Computed outward shift of the neighbours and defect formation energy for ruthenium vacancies

PET-OMAD-S calculations performed in UPET provide the outward shift of the neighbours and defect formation energy of the 15 ruthenium vacancies collected here.

\begin{tabular}{lrrrr}
\hline
crystal & crystal structure & defect & mean outward shift of neighbours (Å) & defect formation energy (eV) \\
\hline
RuBiO3 & R3c & Ru vacancy, cell of 29 atoms & 0.12 & -0.699 \\
HfTiRuN3 & P3m1 & Ru vacancy, cell of 23 atoms & 0.07 & -1.694 \\
AlRu & P4/mmm & Ru vacancy, −2.4\% biaxial strain in the (001) plane, cell of 31 atoms & 0.01 & 0.051 \\
Al4CuRu & R-3m & Ru vacancy, cell of 23 atoms & 0.00 & 1.304 \\
Al6Cu2Ru & P-3m1 & Ru vacancy, cell of 35 atoms & 0.00 & 1.242 \\
AlGaRu2 & P4/mmm & Ru vacancy, cell of 31 atoms & 0.00 & 0.830 \\
NbIrRu2 & P4/mmm & Ru vacancy, cell of 31 atoms & 0.00 & 2.244 \\
Ru & hcp & Ru vacancy, cell of 35 atoms & -0.01 & 2.952 \\
Ru3Mo & P6\_3/mmc & Ru vacancy, cell of 23 atoms & -0.01 & 2.822 \\
Ru6WMo & P-6m2 & Ru vacancy (site 2 of 2), cell of 23 atoms & -0.01 & 2.939 \\
RuMo & WC type & Ru vacancy, cell of 35 atoms & -0.01 & 3.116 \\
Al2CuRu & Amm2 & Ru vacancy (next to 8 Al, 1 Cu and 5 Ru), cell of 23 atoms & -0.01 & 1.864 \\
TaRu3 & Cu3Au type & Ru vacancy, cell of 31 atoms & -0.01 & 2.374 \\
NiRu & R-3m & Ru vacancy, cell of 31 atoms & -0.04 & 1.679 \\
PdRuSi4 & R-3m & Ru vacancy, cell of 23 atoms & -0.17 & 2.089 \\
\hline
\end{tabular}

Defect formation energy and outward shift of the neighbours are negatively correlated in this set: crystals whose defect formation energy is higher mostly have a smaller outward shift of the neighbours. The Ru vacancy in Ru and the Ru vacancy in PdRuSi4 run counter to this tendency. With 2.952 eV, the Ru vacancy in Ru has a higher defect formation energy than the Ru vacancy in PdRuSi4 with 2.089 eV, but a larger outward shift of the neighbours: -0.01 Å compared with -0.17 Å.

Only neutral defects are treated, and their energies assume that atoms are exchanged with the pure elements.